Calculations with PBEsol in GPAW gave the basal-plane Drude plasma energy and formation energy shown here. The table contains 10 crystals of space group P-6m2.

| crystal | basal-plane Drude plasma energy (eV) | formation energy (eV/atom) |
|---|---|---|
| BaPtSb | 5.1 | −0.92 |
| RuMoGe | 5.0 | −0.20 |
| Mo2AsP | 4.9 | −0.53 |
| TaW2C3 | 4.7 | −0.25 |
| VRuGe | 4.6 | −0.27 |
| BaCdPt | 4.2 | −0.50 |
| LaAlGa | 4.0 | −0.58 |
| W2MoC3 | 3.7 | −0.24 |
| LaZnAl | 3.3 | −0.38 |
| Ta2AsP | 1.7 | −0.81 |

Among these crystals, the basal-plane Drude plasma energy is highest for BaPtSb (5.1 eV). It is lowest for Ta2AsP (1.7 eV). The basal-plane Drude plasma energy varies without a clear pattern when the crystals are compared by formation energy.